Below are the volume per atom and Young's modulus of 9 crystals that contain tellurium. Each value was computed with PBE in the unnamed code.

```
crystal      structure  volume per atom (Å³)  Young's modulus (GPa)
GaInHgTe4          I-4                 35.88                  32.28
Cd2TeSe          P-4m2                 32.89                  37.57
ZnCd4Te5          Imm2                 34.79                  38.92
Zn2Cd2TeSe3       Pmm2                 27.98                  50.33
Pb4Te2SeS         P2/m                 31.83                  64.12
SnTe         rock salt                 32.91                  67.33
ZnBe3Te3S          R3m                 22.02                  92.72
ZrTeO            P2_13                 18.83                 100.70
TaTeO             Cmmm                 18.82                 154.11
```

Crystals with a larger volume per atom tend to have a lower Young's modulus. Compare SnTe (volume per atom 32.91 Å³, Young's modulus 67.33 GPa) with Zn2Cd2TeSe3 (volume per atom 27.98 Å³, Young's modulus 50.33 GPa). The volume per atom is larger for SnTe, but the Young's modulus is higher, contrary to the tendency.

The volume per atom hardly differs between ZrTeO and TaTeO, 18.83 Å³ against 18.82 Å³, whereas the Young's modulus differs clearly, 100.70 GPa against 154.11 GPa. The Young's modulus is highest for TaTeO (154.11 GPa) and lowest for GaInHgTe4 (32.28 GPa).